### Maximum zone-centre phonon frequency without LO shift, density and lattice parameter a of crystals of the CsCl type

Maximum zone-centre phonon frequency without LO shift, density and lattice parameter a of 18 crystals of the CsCl type, from SevenNet-0 calculations in SevenNet.

```
crystal  max. phonon at Γ, no LO shift (cm⁻¹)  density (g/cm³)   a (Å)
WMo                                       103             14.5  3.1792
TaPd                                       92             14.0  3.2447
HfCo                                       82             12.6  3.1549
TiW                                       162             12.2  3.1563
PdGe                                       59              9.3  3.1757
NiSn                                       94              9.0  3.1937
GaCo                                      193              8.9  2.8818
GaNi                                      188              8.6  2.9140
NiGe                                      150              8.5  2.9502
FeCo                                      187              8.3  2.8461
YRh                                       113              7.8  3.4449
MnNi                                      209              7.6  2.9160
InSb                                       50              7.2  3.7895
LaSm                                       67              6.7  4.1455
CoSi                                      264              6.7  2.7831
TiZn                                      215              6.0  3.1455
YCu                                       100              6.0  3.4780
ScCd                                      133              5.9  3.5462
```

Crystals with a higher maximum zone-centre phonon frequency without LO shift mostly have a smaller lattice parameter a. ScCd and HfCo go against this. ScCd has the higher maximum zone-centre phonon frequency without LO shift (133 cm⁻¹ against 82 cm⁻¹) but a larger lattice parameter a (3.5462 Å against 3.1549 Å). 4 crystals contain cobalt. Their mean lattice parameter a is 2.9165 Å, that of the others 3.3057 Å. LaSm tops the table in lattice parameter a with 4.1455 Å, and CoSi comes last with 2.7831 Å.